For 17 crystals of space group R3m, the transverse speed of sound and elastic constant C44 were calculated with PET-OMAD-S using UPET, and the results are given below.

```
crystal       transverse speed of sound (km/s)  C44 (GPa)
TaNb2V2N5                                3.603        158
AlGa3InP5                                3.171         34
SnTe                                     1.811         43
TiAl2Cu                                  2.845         53
Zn3Cd3HgSe7                              1.810         17
MgZn4Hg3S8                               2.049         20
Ga3InSb4                                 2.047         20
Zn3Cd2TeS4                               2.026         15
Al2In3Sb3As2                             2.129         21
In8SbAs4P3                               2.214         23
ZnCuSe2                                  1.675         14
Al3Ga2AsP4                               3.546         36
Hg5Te2Se3                                1.232         10
Mg2BeCd2Te5                              1.681         12
Sn4Se3S5                                 2.274         22
Sc3AlInN5                                4.781        102
HfSi4GeN8                                5.454        170
```

A tendency is seen for the transverse speed of sound to be higher where the elastic constant C44 is higher. One deviation is found for SnTe and Al2In3Sb3As2. The elastic constant C44 is 43 GPa for SnTe and 21 GPa for Al2In3Sb3As2, while the transverse speed of sound is 1.811 km/s and 2.129 km/s, so the transverse speed of sound of SnTe is lower despite its higher elastic constant C44. When the table is divided into the 3 crystals that contain nitrogen and the rest, mean values of the transverse speed of sound of 4.613 km/s and 2.179 km/s are found.